We calculated the maximum shift of a host atom and defect formation energy of 9 arsenic interstitials with SevenNet-0. The calculations were run in SevenNet 0.13.0. The results are in the table.

| crystal | crystal structure | defect | max. shift of a host atom (Å) | defect formation energy (eV) |
|---|---|---|---|---|
| Ta2Nb4AsP5 | Cm | As interstitial, cell of 37 atoms | 1.84 | 2.7 |
| CdAs2O6 | P-31m | As interstitial, cell of 28 atoms | 1.69 | 3.7 |
| RuAs2 | Pnnm | As interstitial, cell of 25 atoms | 1.52 | 2.3 |
| AlInAs2 | P-4m2 | As interstitial, cell of 33 atoms | 1.30 | 1.8 |
| Ga3AlAs4 | Amm2 | As interstitial, cell of 33 atoms | 1.22 | 2.2 |
| Al2AsP | R3m | As interstitial, cell of 29 atoms | 1.00 | 2.6 |
| AlGaAsP | P3m1 | As interstitial, cell of 37 atoms | 0.97 | 2.3 |
| Nb2AsC | P6_3/mmc | As interstitial, cell of 33 atoms | 0.35 | 3.9 |
| ScAs | rock salt | As interstitial, cell of 33 atoms | 0.24 | 1.8 |

The mean defect formation energy is 2.2 eV for the 4 crystals that contain aluminium. It is 2.9 eV for the other crystals. The defect formation energy does not tell us much about the maximum shift of a host atom in this table. There is no clear pattern.

All defects here are neutral. The energies assume that atoms are exchanged with the pure elements.